Listed below are 12 crystals that contain oxygen with their band gaps, as calculated with PBEsol in GPAW 26.7.0. The geometries used here came from an earlier relaxation with LDA. The mean atomic mass listed for each crystal followed from its formula and was not computed.

| crystal | structure | mean atomic mass (u) | band gap (eV) |
|---|---|---|---|
| SiO2 | P4_32_12 | 20.0 | 5.714 |
| TiO2 | P4_2/mnm | 26.6 | 1.922 |
| ZrTiGe2O6 | P4/mmm | 38.0 | 1.113 |
| ZrNbO4 | P2_1 | 41.4 | 0.000 |
| TiWO5 | I4mm | 44.5 | 0.687 |
| La2TiRuO6 | Fm-3m | 52.3 | 0.196 |
| CaZr2PbO6 | Pmm2 | 52.6 | 3.287 |
| ZrHfO4 | I4_1/a | 55.6 | 4.180 |
| Ba2HfTiO6 | P4/mmm | 59.7 | 1.879 |
| Zr2SnPbO6 | Pmm2 | 60.4 | 1.463 |
| ZrTiPb2O6 | P4/mmm | 64.9 | 1.598 |
| Ba4HfSnO8 | C2/m | 69.6 | 3.387 |

Of the crystals listed, SiO2 had the largest band gap, 5.714 eV, and ZrNbO4 had the smallest band gap, 0.000 eV. No clear relation between the mean atomic mass and the band gap appeared in this table. For La2TiRuO6 the mean atomic mass came to 52.3 u and for CaZr2PbO6 to 52.6 u, almost the same, yet the band gap was 0.196 eV for La2TiRuO6 and 3.287 eV for CaZr2PbO6.